Minimum direct gap, mean nearest-neighbour distance and maximum zone-centre phonon frequency without LO shift of crystals that contain sulfur

Each row is one of 6 crystals that contain sulfur, and the columns give its minimum direct gap, mean nearest-neighbour distance and maximum zone-centre phonon frequency without LO shift as calculated with LDA using SIESTA 5.4.2.

\begin{tabular}{lrrr}
\hline
crystal & minimum direct gap (eV) & mean nearest-neighbour distance (Å) & max. phonon at Γ, no LO shift (cm⁻¹) \\
\hline
HgSO4 (F-43m) & 2.423 & 1.589 & 1147 \\
WMoS4 (P-6m2) & 1.642 & 2.391 & 474 \\
WMo3S8 (Imm2) & 1.515 & 2.389 & 474 \\
AlGaS3 (R-3) & 1.803 & 2.362 & 412 \\
HfSeS (P3m1) & 1.405 & 2.553 & 311 \\
Zn4Te2SeS (P-42m) & 1.150 & 2.405 & 309 \\
\hline
\end{tabular}

HfSeS has the largest mean nearest-neighbour distance, 2.553 Å, and HgSO4 the smallest, 1.589 Å. As a rule, the larger the mean nearest-neighbour distance, the smaller the minimum direct gap, though not without exceptions. One pair that goes against it is WMoS4 (mean nearest-neighbour distance 2.391 Å, minimum direct gap 1.642 eV) and WMo3S8 (mean nearest-neighbour distance 2.389 Å, minimum direct gap 1.515 eV). WMoS4 has the larger mean nearest-neighbour distance, yet its minimum direct gap is larger.